# Crystals that contain zirconium: calculated band gaps

Gathered in the table are 12 crystals that contain zirconium, together with their band gaps as calculated with SIESTA 5.4.2 using AM05. The geometries entering these calculations stem from an earlier relaxation with PBE. Unlike the other entries, the mean atomic mass is taken from the formula rather than from the calculations.

<table>
<tr><th>crystal</th><th>structure</th><th>mean atomic mass (u)</th><th>band gap (eV)</th></tr>
<tr><td>ZrRuPb2O6</td><td>P4/mmm</td><td>70</td><td>0.0</td></tr>
<tr><td>PbZrO3</td><td>Amm2</td><td>69</td><td>2.6</td></tr>
<tr><td>ZrHf2SnO8</td><td>P-42m</td><td>58</td><td>3.8</td></tr>
<tr><td>ZrN</td><td>WC type</td><td>53</td><td>0.0</td></tr>
<tr><td>ZrC</td><td>rock salt</td><td>52</td><td>0.0</td></tr>
<tr><td>Ba2ZrTiO6</td><td>P4/mmm</td><td>51</td><td>2.1</td></tr>
<tr><td>Zr3HfO8</td><td>Immm</td><td>48</td><td>3.4</td></tr>
<tr><td>Sr2ZrO4</td><td>Pbam</td><td>47</td><td>3.5</td></tr>
<tr><td>Zr2Hf2H7O</td><td>Cmm2</td><td>47</td><td>0.0</td></tr>
<tr><td>Sr2ZrTiO6</td><td>P4/mmm</td><td>41</td><td>1.7</td></tr>
<tr><td>Ca2ZrTiO6</td><td>P4/mmm</td><td>32</td><td>1.5</td></tr>
<tr><td>Mg2ZrTiO6</td><td>P4/mmm</td><td>28</td><td>0.6</td></tr>
</table>

Replacing one element by the next heavier member of its group, as in Mg2ZrTiO6 0.6 eV, Ca2ZrTiO6 1.5 eV, Sr2ZrTiO6 1.7 eV, Ba2ZrTiO6 2.1 eV, raises the band gap each time. No consistent connection between the mean atomic mass and the band gap emerges from these data. A similar mean atomic mass does not guarantee a similar band gap: ZrC and Ba2ZrTiO6, with 52 u and 51 u, have band gaps of 0.0 eV and 2.1 eV.